## A table of maximum atomic spin moment and maximum gap near the Fermi level for point defects in crystals that contain nitrogen

We calculated the maximum atomic spin moment and maximum gap near the Fermi level of 9 point defects in crystals that contain nitrogen with optB88-vdW in VASP and list the results below. Geometries come from a separate, earlier relaxation with r2SCAN.

| crystal | crystal structure | defect | max. spin moment of an atom (μB) | max. gap near the Fermi level (eV) |
|---|---|---|---|---|
| Ca2Mg4AsN3 | Cm | La-doped, cell of 30 atoms | 0.10 | 0.2 |
| ZnGeN2 | Pna2_1 | Au-doped, cell of 32 atoms | 0.33 | 0.9 |
| GaAlN2 | Cm | Al interstitial, cell of 37 atoms | 0.21 | 1.3 |
| KMgScN2 | P-4m2 | Mg vacancy, cell of 39 atoms | 0.20 | 1.3 |
| CN | Pnnm | As-doped, cell of 32 atoms | 0.20 | 1.5 |
| Si5GeN8 | Pm | N vacancy (site 2 of 8), cell of 27 atoms | 0.21 | 1.6 |
| AlGa2N3 | Imm2 | Hg-doped, cell of 30 atoms | 0.14 | 1.9 |
| AlN | zinc blende | Al vacancy, cell of 53 atoms | 0.42 | 2.3 |
| BeSiN2 | Pna2_1 | In-doped, cell of 32 atoms | 0.17 | 4.9 |

Between the maximum gap near the Fermi level and the maximum atomic spin moment of these crystals there is no clear connection. In-doped BeSiN2 has the largest maximum gap near the Fermi level in the table, at 4.9 eV, and La-doped Ca2Mg4AsN3 the smallest, at 0.2 eV.